Here are 7 crystals of space group P-4m2 that contain selenium with their band gaps. The values were calculated with WC, using Quantum ESPRESSO 7.5. Before these calculations, the structures were relaxed with PBEsol, which is a different method from the one used for the values here. I should add that the mean atomic mass was not calculated in the runs. You get it from the formula alone.

| crystal | mean atomic mass (u) | band gap (eV) |
|---|---|---|
| Li2VSe2 | 44.6 | 0.00 |
| Li2CoSe2 | 46.2 | 0.00 |
| Li2CrSe2 | 44.8 | 0.00 |
| ZrHfSe4 | 97.6 | 0.18 |
| Cd2SeS | 84.0 | 0.62 |
| Zn2SeS | 60.4 | 1.49 |
| Mg2SeS | 39.9 | 2.68 |

In this table the mean atomic mass and the band gap show no clear relation to each other. The 3 crystals that contain sulfur have a mean band gap of 1.60 eV, the others one of 0.04 eV.